## Maximum shift of a host atom and outward shift of the neighbours for point defects in crystals that contain oxygen

The table below gives calculated maximum shift of a host atom and outward shift of the neighbours for 10 point defects in crystals that contain oxygen, obtained with PBE as implemented in Quantum ESPRESSO 7.5.

| crystal | crystal structure | defect | max. shift of a host atom (Å) | mean outward shift of neighbours (Å) |
|---|---|---|---|---|
| AlGa2InO6 | R3 | In vacancy, cell of 39 atoms | 0.4 | 0.11 |
| Mn2In2O7 | Fd-3m | O vacancy (2-fold site), cell of 43 atoms | 0.2 | 0.00 |
| SrTiO3 | I4/mcm | Sr vacancy, cell of 29 atoms | 0.2 | 0.05 |
| BaTiO3 | P4mm | Ba vacancy, −2.4% biaxial strain in the (001) plane, cell of 29 atoms | 0.1 | 0.06 |
| ZrO2 | Pbcn | Zr vacancy, cell of 23 atoms | 0.4 | 0.21 |
| LiFePHO5 | P-1 | O vacancy (site 5 of 5), cell of 35 atoms | 0.9 | 0.09 |
| BaCa2PbO | P4/mmm | Pb vacancy, cell of 29 atoms | 0.4 | 0.01 |
| BiVO4 | I4_1/amd | Bi vacancy, cell of 35 atoms | 0.2 | 0.09 |
| KTaO3 | P4/mmm | Ta vacancy, −1% biaxial strain in the (001) plane, cell of 29 atoms | 0.2 | 0.10 |
| WO3 | ReO3 type | O vacancy, cell of 31 atoms | 0.1 | 0.10 |

Of the crystals listed, the O vacancy in Mn2In2O7 has the smallest outward shift of the neighbours (0.00 Å) and the Zr vacancy in ZrO2 the largest (0.21 Å). No consistent link between maximum shift of a host atom and outward shift of the neighbours is apparent in these data.